Here are the maximum shift of a host atom, outward shift of the neighbours and defect formation energy of 9 point defects in crystals that contain phosphorus. None of these values is taken from experiment: each comes from my own PET-OMAD-S+D3(BJ) calculation in UPET.

\begin{tabular}{lrrrrr}
\hline
crystal & crystal structure & defect & max. shift of a host atom (Å) & mean outward shift of neighbours (Å) & defect formation energy (eV) \\
\hline
In2AsP & Pmm2 & In vacancy (site 6 of 6), cell of 23 atoms & 0.701 & -0.68 & 3.1 \\
CuP2 & P2\_1/c & P vacancy (4-fold site), cell of 23 atoms & 0.700 & -0.12 & 2.2 \\
In3SbP2 & I-4m2 & P vacancy, cell of 29 atoms & 0.654 & -0.38 & 2.1 \\
Cu3PSe4 & Pmn2\_1 & P vacancy, cell of 31 atoms & 0.481 & -0.27 & 1.8 \\
Ga2AsP & R3m & As-on-P antisite, cell of 28 atoms & 0.071 & 0.07 & 0.2 \\
TaNbP2 & Pc & Ta vacancy, cell of 31 atoms & 0.087 & -0.06 & 4.3 \\
AlGa6P4N3 & R3m & P vacancy (site 1 of 4), cell of 41 atoms & 0.401 & -0.28 & 1.5 \\
Al6As3PN2 & P31m & N vacancy, cell of 35 atoms & 0.444 & 0.03 & 3.6 \\
AlGa2AsP2 & P3m1 & As vacancy, cell of 23 atoms & 0.278 & -0.25 & 3.0 \\
\hline
\end{tabular}

The defect formation energy ranges from 0.2 eV for the As-on-P antisite in Ga2AsP up to 4.3 eV for the Ta vacancy in TaNbP2. In this table I find no clear relation between the defect formation energy and the maximum shift of a host atom.

Each defect is neutral, and any atom added or removed is exchanged with its pure element.